Calculated density of states near the Fermi level and work function for films with (110) faces

This page collects 10 films with (110) faces together with their density of states near the Fermi level and work function, which we calculated with revPBE using VASP 6.6.1. These calculations start from structures that had already been relaxed with PBEsol.

```
crystal	crystal structure	film	DOS within 0.2 eV of the Fermi level (states/eV per atom)	work function (eV)
Ti2HgSn(110)	Pmmm	9.7 Å	1.09	4.079
Fe2PdPt(110)	Pmmm	8.7 Å	0.89	4.732
CoSi2(110)	fluorite	9.4 Å	0.56	4.781
WMoN(110)	Imma	7.4 Å	0.59	4.149
PtRh(110)	P4/mmm	7.7 Å	1.63	5.228
ZrHfN2(110)	P4/mmm	11.3 Å	0.32	2.053
Cd2SeS(110)	P4/mmm	8.3 Å	0.10	4.897
MoB4(110)	Immm	7.6 Å	0.26	4.882
TaC(110)	rock salt	15.7 Å	0.34	3.916
CoCuPt2(110)	Pmmm	8.6 Å	0.98	4.985
```

The work function does not follow the density of states near the Fermi level in any recognisable pattern across this set. PtRh(110) shows the highest density of states near the Fermi level in this set, 1.63 states/eV per atom, and Cd2SeS(110) the lowest, 0.10 states/eV per atom. Averaged over the 3 crystals that contain platinum, the density of states near the Fermi level is 1.17 states/eV per atom, compared with 0.47 states/eV per atom for the rest.